Using VASP with PBE, we calculated the Young's modulus and Poisson's ratio for 12 crystals of space group Cmmm that contain silicon. The table shows what came out.

| crystal | Young's modulus (GPa) | Poisson's ratio |
|---|---|---|
| NbSi | 197.5 | 0.30 |
| WMoSi4 | 427.0 | 0.16 |
| TiSiO4 | 359.9 | 0.25 |
| Si3GeO8 | 432.7 | 0.21 |
| SnSiO4 | 308.2 | 0.27 |
| TaSi | 227.3 | 0.29 |
| Pt4SiGe | 165.6 | 0.36 |
| SiGeO4 | 386.1 | 0.23 |
| SiTeO4 | 224.6 | 0.30 |
| HfSiO4 | 334.2 | 0.27 |
| MnSiO4 | 361.7 | 0.26 |
| Hf2SiGeO8 | 305.2 | 0.27 |

Crystals with a higher Poisson's ratio mostly have a lower Young's modulus. Si3GeO8 and WMoSi4 go against this. Although Si3GeO8 has the higher Poisson's ratio of the two, 0.21 against 0.16, its Young's modulus is higher, 432.7 GPa against 427.0 GPa.